For 10 crystals that contain nitrogen, the formation energy and elastic constant C13 shown below come from calculations with PBEsol, run in VASP 6.6.1.

| crystal | formation energy (eV/atom) | C13 (GPa) |
|---|---|---|
| TaN (wurtzite) | −0.908 | 222.26 |
| AlGa4N5 (I-4) | −0.796 | 149.54 |
| Ga2InN3 (I4/mmm) | 0.000 | 143.36 |
| Pt2BrN (P-4m2) | 0.407 | 127.24 |
| ZrTi2CN2 (I4/mmm) | −1.522 | 118.63 |
| LuScInN3 (I4mm) | −1.259 | 116.21 |
| Hf3Si3N8 (R3) | −1.303 | 85.81 |
| ZnSnN2 (P3m1) | 0.023 | 81.72 |
| NaTiCuN2 (P-4m2) | −0.663 | 23.52 |
| RbN2 (I4/mmm) | −0.208 | 0.64 |

TaN tops the list for elastic constant C13 with 222.26 GPa, while RbN2 comes last with 0.64 GPa. Knowing the elastic constant C13 of a crystal here says little about its formation energy.